# Calculated Fermi velocity, minimum optical phonon frequency and maximum zone-centre phonon frequency without LO shift for crystals with the Heusler structure

This table gives calculated Fermi velocity, minimum optical phonon frequency and maximum zone-centre phonon frequency without LO shift of 6 crystals with the Heusler structure. The calculations were done with PBE in GPAW.

```
crystal,mean Fermi velocity (×10⁵ m/s),min. optical phonon at Γ (cm⁻¹),"max. phonon at Γ, no LO shift (cm⁻¹)"
ScAuPb2,4.6,42.40,119.7
Cd2AgRh,7.0,102.48,153.0
Sc2PdPt,5.7,65.35,240.1
LiGa2Pd,10.1,132.13,340.2
Li2CuSn,10.3,73.39,365.8
TiTaRu2,3.4,160.89,213.1
```

Most crystals with a higher Fermi velocity also have a higher maximum zone-centre phonon frequency without LO shift, with some exceptions. Compare ScAuPb2 and TiTaRu2. With 4.6 ×10⁵ m/s, the Fermi velocity of ScAuPb2 is higher than the 3.4 ×10⁵ m/s of TiTaRu2, yet its maximum zone-centre phonon frequency without LO shift, 119.7 cm⁻¹, is lower than 213.1 cm⁻¹. The Fermi velocity ranges from 3.4 ×10⁵ m/s for TiTaRu2 to 10.3 ×10⁵ m/s for Li2CuSn.